**Crystals of space group Pm-3n: density and lattice parameter a**

The table below lists the density and lattice parameter a of 13 crystals of space group Pm-3n, calculated with LDA in SIESTA. The mean atomic mass is not a result of the calculations but follows directly from the formula.

| crystal | density (g/cm³) | mean atomic mass (u) | a (Å) |
|---|---|---|---|
| MgO | 2.344 | 20.2 | 5.5536 |
| MgZr3 | 5.799 | 74.5 | 5.5467 |
| MgNb3 | 7.173 | 75.8 | 5.1961 |
| Nb3Al | 7.594 | 76.4 | 5.1133 |
| Nb3Ga | 8.767 | 87.1 | 5.0916 |
| Nb3Sb | 9.351 | 100.1 | 5.2200 |
| Ti3Ir | 9.426 | 84.0 | 4.9093 |
| GaMo3 | 10.127 | 89.4 | 4.8947 |
| Nb3Pb | 10.930 | 121.5 | 5.2853 |
| Nb3Ir | 11.906 | 117.7 | 5.0834 |
| Ta3Rh | 16.454 | 161.4 | 5.0702 |
| Re3Sn | 17.878 | 169.3 | 5.0109 |
| TaW3 | 18.839 | 183.1 | 5.0544 |

- At 5.5536 Å, the lattice parameter a of MgO is the largest in the table, while GaMo3 has the smallest, 4.8947 Å.
- Where the lattice parameter a is larger, the density is in most cases lower.
- One case against the tendency: Nb3Pb, with a larger lattice parameter a than Nb3Ga (5.2853 Å against 5.0916 Å), has a density of 10.930 g/cm³, which is higher than the 8.767 g/cm³ of Nb3Ga.
- Split by whether they contain magnesium, the crystals give mean values of lattice parameter a of 5.4321 Å for the 3 that do and 5.0733 Å for those that do not.